Table of formation energy and mean nearest-neighbour distance, calculated with PBEsol in the unnamed plane-wave code, covering 8 crystals that contain nitrogen.

```
crystal,formation energy (eV/atom),mean nearest-neighbour distance (Å)
Zr8C3N5 (C2/m),-1.60,2.29
Sc3InN4 (C2/c),-1.48,2.21
HfTi2RuN4 (P4mm),-1.28,2.08
V3CN2 (Amm2),-0.82,1.92
CaGaN (P4/nmm),-0.80,2.03
TaW5CN5 (P3m1),-0.09,2.10
Mn2FeC6N6 (P-31m),0.19,1.36
Ga2InSb2N (P3m1),0.29,2.38
```

Ga2InSb2N has the highest formation energy, at 0.29 eV/atom. Zr8C3N5 has the lowest, at -1.60 eV/atom. Plotted against the formation energy, the mean nearest-neighbour distance would show no clear pattern for these entries.